## Calculated maximum shift of a host atom, outward shift of the neighbours and defect formation energy of tin vacancies in crystals that contain tin

Using r2SCAN in VASP, we calculated the maximum shift of a host atom, outward shift of the neighbours and defect formation energy of 19 tin vacancies in crystals that contain tin, and the results are collected in the table below.

| crystal | crystal structure | defect | max. shift of a host atom (Å) | mean outward shift of neighbours (Å) | defect formation energy (eV) |
|---|---|---|---|---|---|
| PtSn | NiAs type | Sn vacancy, cell of 31 atoms | 0.077 | 0.06 | 2.390 |
| SiGe7Sn4 | P3m1 | Sn vacancy (site 3 of 4), cell of 35 atoms | 0.528 | -0.52 | 2.538 |
| Zr3Sn | Pm-3n | Sn vacancy, cell of 31 atoms | 0.020 | 0.01 | 4.412 |
| Mg2SnS3 | Immm | Sn vacancy, cell of 29 atoms | 0.183 | 0.03 | -0.328 |
| ZrSn2S6 | – | Sn vacancy, sheet, cell of 26 atoms | 2.044 | -0.34 | 3.468 |
| Sn3N4 | Fd-3m | Sn vacancy (6-fold site), cell of 27 atoms | 0.171 | 0.15 | 7.582 |
| Ba2ZrSnO6 | Fm-3m | Sn vacancy, cell of 39 atoms | 0.098 | 0.10 | 11.935 |
| Si3GeSn2 | P3m1 | Sn vacancy (site 2 of 2), cell of 23 atoms | 0.567 | -0.47 | 0.087 |
| SnPb2Se3 | P-3m1 | Sn vacancy, cell of 23 atoms | 0.106 | 0.02 | 1.464 |
| TiSn3SeS7 | Cm | Sn vacancy (next to 6 S), cell of 23 atoms | 0.949 | -0.16 | 2.313 |
| Au5Sn | R32 | Sn vacancy, cell of 23 atoms | 0.102 | -0.08 | 0.671 |
| ZnSnO3 | R32 | Sn vacancy, cell of 39 atoms | 0.296 | 0.17 | 10.583 |
| Si3Ge4Sn | P-43m | Sn vacancy, cell of 31 atoms | 0.264 | -0.26 | 2.900 |
| YAuSn | P6_3mc | Sn vacancy, cell of 35 atoms | 0.417 | -0.15 | 2.765 |
| In5Sn | R32 | Sn vacancy, cell of 23 atoms | 0.131 | -0.08 | 0.084 |
| Si2Sn3 | Cm | Sn vacancy (site 1 of 6), cell of 29 atoms | 2.720 | -0.69 | 3.082 |
| Si4Ge5Sn3 | P3m1 | Sn vacancy (next to 3 Ge and 1 Si), cell of 35 atoms | 2.582 | -0.74 | 0.853 |
| Si5GeSn2 | R3m | Sn vacancy (site 1 of 2), cell of 31 atoms | 2.814 | -0.81 | 1.736 |
| TiSn3S8 | R-3m | Sn vacancy, cell of 23 atoms | 0.844 | -0.17 | 2.304 |

For outward shift of the neighbours, the Sn vacancy in ZnSnO3 sits at the upper end of the table with 0.17 Å and the Sn vacancy in Si5GeSn2 at the lower end with -0.81 Å. A larger maximum shift of a host atom tends to go with a smaller outward shift of the neighbours in this table. The trend is not without exceptions. The maximum shift of a host atom of the Sn vacancy in ZnSnO3 is larger than that of the Sn vacancy in Zr3Sn, 0.296 Å compared with 0.020 Å, but the outward shift of the neighbours of the Sn vacancy in ZnSnO3 is larger: 0.17 Å against 0.01 Å. If the table is split in two, the 6 crystals that contain silicon average -0.58 Å in outward shift of the neighbours, while the remaining ones average -0.03 Å.